I ran PET-OMat-S calculations in UPET for 10 crystals that contain aluminium, and the table gives the resulting volume per atom, maximum zone-centre phonon frequency without LO shift, minimum optical phonon frequency and Young's modulus.

```
crystal             volume per atom (Å³)  max. phonon at Γ, no LO shift (cm⁻¹)  min. optical phonon at Γ (cm⁻¹)  Young's modulus (GPa)
La6AlSn (P4/mmm)                    31.5                                164.18                             37.5                     50
Al2Sn (P6_222)                      21.3                                191.80                             18.6                     21
Na2Al2SiSb (P4mm)                   24.1                                310.40                             87.9                     36
Al2Ni2CuPt (P4mm)                   12.6                                334.19                            105.0                    135
Al5Cu4Ag (Cm)                       14.8                                365.18                             80.1                    128
Al5Co2Ru3 (C2/m)                    12.9                                366.57                            140.1                    269
Al6Ni2CuPt3 (Cmmm)                  13.7                                382.44                             73.3                    124
Mn2Al (I4/mmm)                      11.5                                387.79                            314.2                    322
Al4CoNi2Ru (Pmmm)                   12.3                                422.29                            153.9                    240
Al8SbP7 (Cm)                        21.9                                446.66                             51.6                    106
```

- Crystals with a higher Young's modulus tend to have a smaller volume per atom, although the trend is not strict.
- This does not hold for La6AlSn and Al2Sn. Although the Young's modulus of La6AlSn is higher (50 GPa compared with 21 GPa), its volume per atom is larger (31.5 Å³ compared with 21.3 Å³).
- Averaged over the 3 crystals that contain nickel, the volume per atom is 12.9 Å³. For the rest of the table the mean is 19.7 Å³.
- Of the crystals listed, La6AlSn has the largest volume per atom, at 31.5 Å³, while Mn2Al has the smallest, at 11.5 Å³.

Some of the crystals considered exist only on paper, and calculations of this type do not indicate which of them can be made.